**Calculated band gap and mean nearest-neighbour distance of crystals of space group Fm-3m**

The following table gives band gap and mean nearest-neighbour distance for 10 crystals of space group Fm-3m. The values were obtained from SCAN calculations performed with VASP.

| crystal | band gap (eV) | mean nearest-neighbour distance (Å) |
|---|---|---|
| PrCd3 | 0.00 | 3.14 |
| VCr3 | 0.00 | 2.46 |
| Ni3Sn | 0.00 | 2.53 |
| CsK3 | 0.00 | 4.79 |
| TaNbIr6 | 0.00 | 2.73 |
| Ba2ZrNbO6 | 0.00 | 2.24 |
| Li3As | 1.72 | 2.63 |
| Ba2HfTiO6 | 2.83 | 2.18 |
| LaCl3 | 3.03 | 3.07 |
| Rb3ScCl6 | 4.67 | 2.82 |

For these crystals, mean nearest-neighbour distance and band gap vary largely independently of one another. Among the crystals listed, CsK3 has the largest mean nearest-neighbour distance (4.79 Å) and Ba2HfTiO6 the smallest (2.18 Å).